## Substitution energy, distance to the site's neighbours and change in volume per atom for germanium-doped crystals

Included here are 11 germanium-doped crystals, each with its substitution energy, distance to the site's neighbours and change in volume per atom. The calculations were carried out in GPAW 26.7.0 at the PBE level.

| crystal | crystal structure | defect | substitution energy (eV) | mean distance to neighbours (Å) | change in volume (%) |
|---|---|---|---|---|---|
| Si3N4 | P6_3/m | Ge-doped, cell of 28 atoms | 2.464 | 2.330 | 3.25 |
| Co3RhSi4 | R3 | Ge-doped, cell of 32 atoms | 0.794 | 2.642 | 0.76 |
| VGaC2 | R3m | Ge-doped, cell of 28 atoms | 1.819 | 2.014 | 0.68 |
| Al3CuRu | I4mm | Ge-doped, cell of 25 atoms | 1.187 | 2.711 | 0.65 |
| AlGa3Sb4 | Pm | Ge-doped, cell of 32 atoms | 0.895 | 2.750 | 0.62 |
| Na2LiGaAs2 | Cmce | Ge-doped, cell of 24 atoms | 1.550 | 2.659 | 0.54 |
| ScAlN2 | R-3m | Ge-doped, cell of 28 atoms | 3.728 | 2.082 | 0.25 |
| Al2In3As3P2 | R3m | Ge-doped, cell of 30 atoms | 1.090 | 2.479 | -0.43 |
| In2CuAgTe4 | I-4 | Ge-doped, cell of 32 atoms | 1.047 | 2.786 | -0.51 |
| GaInAs2 | R3m | Ge-doped, cell of 28 atoms | 0.792 | 2.521 | -0.58 |
| Li6LaYBi4 | P2/m | Ge-doped, cell of 24 atoms | 0.738 | 3.011 | -2.55 |

At 3.011 Å, the distance to the site's neighbours of Ge-doped Li6LaYBi4 is the largest in the table, whereas that of Ge-doped VGaC2, at 2.014 Å, is the smallest. Crystals with a higher substitution energy generally have a smaller distance to the site's neighbours, although the pattern is not without exceptions. One counter-example is Ge-doped Al3CuRu, whose substitution energy of 1.187 eV is higher than the 0.792 eV of Ge-doped GaInAs2. Even so, its distance to the site's neighbours is larger, at 2.711 Å compared with 2.521 Å. All defects are neutral, and their energies refer to atoms exchanged with the pure elements.